**Crystals of space group C2/m: calculated band gaps**

For 6 crystals of space group C2/m we calculated the band gaps with revPBE, using SIESTA 5.4.2. The results are collected in the table below. Before these calculations, all structures had been relaxed with r2SCAN. The mean atomic mass follows from the formula, so it does not depend on the method used.

```
crystal	mean atomic mass (u)	band gap (eV)
GaAlSb2	85.06	0.0
HfTi6N7	40.27	0.0
Zr3Ti2N5	43.94	0.0
Na2LiRh3O6	38.14	1.3
Zn2As2O7	35.69	2.3
Mg4HfSiO8	30.84	3.4
```

In most rows, a higher mean atomic mass is paired with a smaller band gap. Treat this as a tendency, not a rule.